# Calculated distance to the site's neighbours and change in volume per atom of point defects in crystals that contain platinum

Below are calculated values of the distance to the site's neighbours and change in volume per atom for 14 point defects in crystals that contain platinum. The method is PET-OMat-S, and the program is UPET.

| crystal | crystal structure | defect | mean distance to neighbours (Å) | change in volume (%) |
|---|---|---|---|---|
| MnNi9Pt2 | Cmmm | Cu-doped, cell of 24 atoms | 2.5319 | -1.6 |
| CoNiPt | P3m1 | 25% Cu | 2.6270 | 0.6 |
| Al3Pt5 | Pbam | Ge-doped, cell of 32 atoms | 2.7836 | 0.5 |
| FeNiPt2 | P4/mmm | 12.5% Mn | 2.7034 | 0.3 |
| TaFeNiPt | P4mm | 12.5% Pd | 2.7781 | 0.0 |
| Pt4SiGe3 | Pm | 25% Ag | 2.8186 | 4.1 |
| Pt | fcc | 3.7% Ni | 2.7618 | -0.9 |
| Ni2Pt2Si3Ge | P4mm | Ga-doped, −2% biaxial strain in the (001) plane, cell of 32 atoms | 2.6624 | 0.5 |
| Co2Ni9Pt | P4/mmm | 11.1% Cu | 2.5060 | 0.7 |
| Ni5Pt2 | R-3m | 20% Fe | 2.6153 | 1.2 |
| NbAl3Pt2 | Pmc2_1 | 25% Pd | 2.7664 | 0.1 |
| Pt2Sn3 | P6_3/mmc | 4.17% Ga | 3.0292 | -0.8 |
| Al4CuPt | I422 | In-doped, cell of 24 atoms | 3.0863 | 1.7 |
| Cu6PtAs | Fm-3m | Hg-doped, cell of 32 atoms | 2.7003 | 1.6 |

In this table, the distance to the site's neighbours and the change in volume per atom show no clear relation. Of all crystals in the table, Pt4SiGe3 with 25% Ag has the largest change in volume per atom, at 4.1 %. The smallest change in volume per atom belongs to Cu-doped MnNi9Pt2, at -1.6 %.